The table summarizes the density and volume per atom computed for 17 crystals that contain cadmium, using the PET-MAD-S 1.6 method as implemented in UPET. Mean atomic masses were obtained from the formulae rather than from the calculations.

```json
[
  {"crystal": "Cd4H5F3 (P-43m)", "mean atomic mass (u)": 42.6, "density (g/cm³)": 5.96, "volume per atom (Å³)": 11.88},
  {"crystal": "TiCd2SnO6 (R3)", "mean atomic mass (u)": 48.7, "density (g/cm³)": 6.52, "volume per atom (Å³)": 12.41},
  {"crystal": "CdSnO3 (R-3)", "mean atomic mass (u)": 55.8, "density (g/cm³)": 7.13, "volume per atom (Å³)": 13.00},
  {"crystal": "Cd3Se3O10 (P2_1)", "mean atomic mass (u)": 45.9, "density (g/cm³)": 5.32, "volume per atom (Å³)": 14.33},
  {"crystal": "Cd2Cu2N (P4/mmm)", "mean atomic mass (u)": 73.2, "density (g/cm³)": 8.03, "volume per atom (Å³)": 15.13},
  {"crystal": "CdCu (CsCl type)", "mean atomic mass (u)": 88.0, "density (g/cm³)": 9.30, "volume per atom (Å³)": 15.70},
  {"crystal": "CdPdSi (Fmmm)", "mean atomic mass (u)": 82.3, "density (g/cm³)": 8.04, "volume per atom (Å³)": 17.00},
  {"crystal": "ScCd3Ag4 (Im-3m)", "mean atomic mass (u)": 101.7, "density (g/cm³)": 8.87, "volume per atom (Å³)": 19.05},
  {"crystal": "Cd7Se5S2 (Immm)", "mean atomic mass (u)": 89.0, "density (g/cm³)": 6.68, "volume per atom (Å³)": 22.13},
  {"crystal": "MgCdS2 (P-4m2)", "mean atomic mass (u)": 50.2, "density (g/cm³)": 3.48, "volume per atom (Å³)": 23.96},
  {"crystal": "RbYCdN2 (Ima2)", "mean atomic mass (u)": 63.0, "density (g/cm³)": 4.26, "volume per atom (Å³)": 24.52},
  {"crystal": "In2CdS4 (Ama2)", "mean atomic mass (u)": 67.2, "density (g/cm³)": 4.25, "volume per atom (Å³)": 26.27},
  {"crystal": "Zn2Cd3HgSe6 (P3m1)", "mean atomic mass (u)": 95.2, "density (g/cm³)": 5.87, "volume per atom (Å³)": 26.91},
  {"crystal": "CdSnAs2 (I-42d)", "mean atomic mass (u)": 95.2, "density (g/cm³)": 5.57, "volume per atom (Å³)": 28.37},
  {"crystal": "Cd4TeSe3 (P-43m)", "mean atomic mass (u)": 101.8, "density (g/cm³)": 5.56, "volume per atom (Å³)": 30.42},
  {"crystal": "MgCdTe2 (Cm)", "mean atomic mass (u)": 98.0, "density (g/cm³)": 4.73, "volume per atom (Å³)": 34.40},
  {"crystal": "MgCdHgTe3 (Imm2)", "mean atomic mass (u)": 120.0, "density (g/cm³)": 5.73, "volume per atom (Å³)": 34.78}
]
```

In most cases, the mean atomic mass is higher where the volume per atom is larger. This tendency is not followed by MgCdS2 and Cd2Cu2N. Although the volume per atom of MgCdS2 is larger (23.96 Å³ against 15.13 Å³), its mean atomic mass of 50.2 u is lower than the 73.2 u of Cd2Cu2N. A similar exception is presented by RbYCdN2 and CdCu. For RbYCdN2, a larger volume per atom was calculated (24.52 Å³, compared with 15.70 Å³ for CdCu), but the mean atomic mass obtained for RbYCdN2 (63.0 u) is lower than that of CdCu, which amounts to 88.0 u. The largest volume per atom is found for MgCdHgTe3 (34.78 Å³), the smallest for Cd4H5F3 (11.88 Å³).